# Films that contain antimony: minimum direct gap and electron affinity

For 8 films that contain antimony, the minimum direct gap and electron affinity were calculated with optB88-vdW using CP2K, and the results are collected in the table below. Structural relaxation was carried out separately, with PBEsol, before the present calculations were run.

| crystal | crystal structure | film | minimum direct gap (eV) | electron affinity (eV) |
|---|---|---|---|---|
| AlInSbAs(11-20) | R3m | 6.5 Å | 0.26 | 4.88 |
| Al2SbAs(11-20) | R3m | 12.6 Å | 1.31 | 4.38 |
| GaBSb2(11-20) | P3m1 | 7.9 Å | 0.81 | 4.28 |
| Ge2Sb2Te5(010) | Cm | 12.0 Å | 0.37 | 4.18 |
| Ga3SbAs2(11-20) | P3m1 | 4.1 Å | 1.57 | 3.91 |
| In5SbP4(100) | I-4m2 | 4.3 Å | 1.05 | 3.76 |
| SrHfBiSb(11-20) | R3m | 4.3 Å | 0.84 | 3.51 |
| LuNiSb(110) | half-Heusler | 4.4 Å | 0.15 | 3.44 |

No clear relationship between the minimum direct gap and the electron affinity emerges from this table.